Table of minimum direct gaps for crystals of space group Imm2

This table covers minimum direct gaps for 14 crystals of space group Imm2. The numbers come from calculations. They were run in Quantum ESPRESSO with PBE+D3(BJ). The structures came from an earlier relaxation. That relaxation used PBEsol. The mean atomic mass is not a calculated result. It follows from the formula.

```json
[
  {"crystal": "Zn3Hg2SeS4", "minimum direct gap (eV)": 0.5, "mean atomic mass (u)": 80.45},
  {"crystal": "AlGa4In2P7", "minimum direct gap (eV)": 1.4, "mean atomic mass (u)": 53.74},
  {"crystal": "Zn3SnO4", "minimum direct gap (eV)": 2.0, "mean atomic mass (u)": 47.36},
  {"crystal": "Al2GaP2N", "minimum direct gap (eV)": 0.8, "mean atomic mass (u)": 33.27},
  {"crystal": "GaIn4P5", "minimum direct gap (eV)": 0.8, "mean atomic mass (u)": 68.39},
  {"crystal": "Al2GaAsP2", "minimum direct gap (eV)": 1.6, "mean atomic mass (u)": 43.43},
  {"crystal": "MgZn3O4", "minimum direct gap (eV)": 1.6, "mean atomic mass (u)": 35.56},
  {"crystal": "Zn3Se2S", "minimum direct gap (eV)": 1.5, "mean atomic mass (u)": 64.36},
  {"crystal": "Mg3Se2S", "minimum direct gap (eV)": 2.8, "mean atomic mass (u)": 43.82},
  {"crystal": "Al2GaSbP2", "minimum direct gap (eV)": 0.8, "mean atomic mass (u)": 51.23},
  {"crystal": "Al3AsP2", "minimum direct gap (eV)": 1.6, "mean atomic mass (u)": 36.30},
  {"crystal": "Cd3Se2S", "minimum direct gap (eV)": 0.7, "mean atomic mass (u)": 87.87},
  {"crystal": "Cd2HgSe2S", "minimum direct gap (eV)": 0.2, "mean atomic mass (u)": 102.57},
  {"crystal": "Cd3Te2Se", "minimum direct gap (eV)": 0.6, "mean atomic mass (u)": 111.90}
]
```

The minimum direct gap and the mean atomic mass tend to move in opposite directions. A larger minimum direct gap usually comes with a lower mean atomic mass. Not every pair fits. Zn3SnO4 has the larger minimum direct gap, 2.0 eV compared with 0.8 eV for Al2GaP2N. Its mean atomic mass, 47.36 u, is higher than the 33.27 u of Al2GaP2N.